# Minimum direct gaps across crystals that contain caesium

For this table we took 16 crystals that contain caesium and ran PBEsol calculations in FLEUR MaX-R8.1 to get their minimum direct gaps. We did not relax the structures in these runs. That had been done beforehand with r2SCAN. Unlike the other columns, the mean atomic mass needed no calculation, since the formula fixed it.

```
crystal     structure  minimum direct gap (eV)  mean atomic mass (u)
Cs2SiF6         Fm-3m                    7.170                    45
Cs2PtCl6        Fm-3m                    1.924                    75
Cs2GeF6         Fm-3m                    6.379                    50
Cs2PbCl6        Fm-3m                    1.355                    76
Cs2NaBiCl6      Fm-3m                    3.816                    71
Cs2AgSbCl6      Fm-3m                    2.268                    71
CsPt2Te3         R-3m                    0.667                   151
CsAu3Se2        P-3m1                    2.148                   147
Cs2Sn2O3         R-3m                    0.943                    79
Cs2AgBiBr6      Fm-3m                    2.226                   106
Cs2AgBiCl6      Fm-3m                    2.689                    80
Cs2LiLuCl6      Fm-3m                    5.171                    66
CsCu2Br3         Cmcm                    1.365                    83
Cs3ScCl6        Fm-3m                    4.100                    66
Cs2Mg2SbP        P4mm                    1.033                    78
Cs2O             Pnma                    1.643                    94
```

Cs2SiF6 stood out with the largest minimum direct gap of the set, 7.170 eV, and CsPt2Te3 with the smallest minimum direct gap, 0.667 eV. On the whole, minimum direct gap and mean atomic mass pulled in opposite directions here. Where the minimum direct gap was larger, the mean atomic mass was mostly lower. CsAu3Se2 and Cs2Sn2O3 were among the cases that broke the trend. With 2.148 eV, CsAu3Se2 had a minimum direct gap that was larger than the 0.943 eV of Cs2Sn2O3, and still its mean atomic mass of 147 u was higher than the 79 u of Cs2Sn2O3.